Ionisation energy, band gap and electron affinity: results for films with (11-20) faces

We ran r2SCAN+SOC calculations in the unnamed plane-wave code for 6 films with (11-20) faces. The table shows the resulting ionisation energy, band gap and electron affinity. All crystal structures had been relaxed with r2SCAN before these calculations.

```json
[
  {"crystal": "HgGeS(11-20)", "crystal structure": "P3m1", "film": "8.9 Å", "ionisation energy (eV)": 5.2, "band gap (eV)": 0.8, "electron affinity (eV)": 4.44},
  {"crystal": "Ge3Sn(11-20)", "crystal structure": "P3m1", "film": "8.3 Å, H-capped", "ionisation energy (eV)": 4.7, "band gap (eV)": 1.3, "electron affinity (eV)": 3.38},
  {"crystal": "BaHfAs2(11-20)", "crystal structure": "R-3m", "film": "8.0 Å", "ionisation energy (eV)": 3.5, "band gap (eV)": 0.5, "electron affinity (eV)": 2.93},
  {"crystal": "CuGeAsSe(11-20)", "crystal structure": "R3m", "film": "3.9 Å", "ionisation energy (eV)": 5.3, "band gap (eV)": 1.1, "electron affinity (eV)": 4.21},
  {"crystal": "SrCuAs(11-20)", "crystal structure": "P6_3/mmc", "film": "6.3 Å", "ionisation energy (eV)": 3.8, "band gap (eV)": 0.5, "electron affinity (eV)": 3.36},
  {"crystal": "InCdSbS(11-20)", "crystal structure": "R3m", "film": "6.6 Å", "ionisation energy (eV)": 5.3, "band gap (eV)": 1.4, "electron affinity (eV)": 3.89}
]
```

The mean band gap is 0.7 eV for the 3 crystals that contain arsenic and 1.2 eV for the rest. Where the ionisation energy is higher, the band gap is usually larger too. The trend fails for HgGeS(11-20) and Ge3Sn(11-20). HgGeS(11-20) has the higher ionisation energy of the two, 5.2 eV against 4.7 eV. Still, its band gap is smaller, at 0.8 eV against 1.3 eV.